## Distance to the site's neighbours and change in volume per atom of point defects in crystals that contain arsenic

The numbers below are calculated, not measured. They give distance to the site's neighbours and change in volume per atom for 19 point defects in crystals that contain arsenic, from r2SCAN runs in VASP.

```json
[
  {"crystal": "Al4Sb3As", "crystal structure": "I-42m", "defect": "6.25% Pb", "mean distance to neighbours (Å)": 2.9038, "change in volume (%)": 2.2},
  {"crystal": "Al3In2As3P2", "crystal structure": "R3m", "defect": "Si-doped, cell of 30 atoms", "mean distance to neighbours (Å)": 2.4537, "change in volume (%)": 0.7},
  {"crystal": "AlGa2InAs4", "crystal structure": "P-4m2", "defect": "Cd-doped, cell of 32 atoms", "mean distance to neighbours (Å)": 2.6160, "change in volume (%)": -0.2},
  {"crystal": "Pd2As", "crystal structure": "P-62m", "defect": "11.1% Ge", "mean distance to neighbours (Å)": 2.6155, "change in volume (%)": -0.4},
  {"crystal": "GaAs", "crystal structure": "zinc blende", "defect": "6.25% Ge", "mean distance to neighbours (Å)": 2.5090, "change in volume (%)": 1.2},
  {"crystal": "GaAlAs2", "crystal structure": "P3m1", "defect": "8.33% Ge", "mean distance to neighbours (Å)": 2.5209, "change in volume (%)": 0.4},
  {"crystal": "InAs", "crystal structure": "rock salt", "defect": "Se-doped, cell of 32 atoms", "mean distance to neighbours (Å)": 2.8906, "change in volume (%)": 0.4},
  {"crystal": "Ga2InAs2P", "crystal structure": "P3m1", "defect": "25% Si", "mean distance to neighbours (Å)": 2.3963, "change in volume (%)": -0.4},
  {"crystal": "Nb4AsP3", "crystal structure": "C2", "defect": "16.7% Si", "mean distance to neighbours (Å)": 2.6038, "change in volume (%)": 0.7},
  {"crystal": "Al2In2As3P", "crystal structure": "Fmm2", "defect": "25% Hg", "mean distance to neighbours (Å)": 2.6193, "change in volume (%)": -0.2},
  {"crystal": "InBBiAs", "crystal structure": "R3m", "defect": "25% Se", "mean distance to neighbours (Å)": 2.4035, "change in volume (%)": 0.0},
  {"crystal": "TaNbAs2", "crystal structure": "Imm2", "defect": "20% Ti, +0.5% biaxial strain in the (001) plane", "mean distance to neighbours (Å)": 2.6020, "change in volume (%)": -0.2},
  {"crystal": "Ga3In2SbAs4", "crystal structure": "R3m", "defect": "25% Cd", "mean distance to neighbours (Å)": 2.6410, "change in volume (%)": -0.5},
  {"crystal": "AlGaInAs3", "crystal structure": "Imm2", "defect": "6.67% Se", "mean distance to neighbours (Å)": 2.6460, "change in volume (%)": 1.2},
  {"crystal": "B2AsN", "crystal structure": "Pm", "defect": "16.7% Si", "mean distance to neighbours (Å)": 2.5294, "change in volume (%)": 31.5},
  {"crystal": "B4AsN3", "crystal structure": "Pmm2", "defect": "25% Ge", "mean distance to neighbours (Å)": 2.3029, "change in volume (%)": 49.3},
  {"crystal": "Al2Ga4As3P3", "crystal structure": "Pm", "defect": "Se-doped, cell of 24 atoms", "mean distance to neighbours (Å)": 2.5482, "change in volume (%)": 1.8},
  {"crystal": "Ga2AsP", "crystal structure": "P-4m2", "defect": "25% Hg", "mean distance to neighbours (Å)": 2.5886, "change in volume (%)": 5.1},
  {"crystal": "Al3Ga3Sb4As2", "crystal structure": "Cm", "defect": "Si-doped, cell of 24 atoms", "mean distance to neighbours (Å)": 2.4313, "change in volume (%)": -2.3}
]
```

Of all these crystals, Al4Sb3As with 6.25% Pb has the largest distance to the site's neighbours and B4AsN3 with 25% Ge the smallest. The values are 2.9038 Å and 2.3029 Å. There is no clear trend between distance to the site's neighbours and change in volume per atom in these crystals.

The 3 crystals that contain boron have a mean distance to the site's neighbours of 2.4119 Å. The others average 2.5991 Å. GaAs with 6.25% Ge and B2AsN with 16.7% Si have nearly the same distance to the site's neighbours, 2.5090 Å and 2.5294 Å. Their changes in volume per atom differ clearly: 1.2 % against 31.5 %.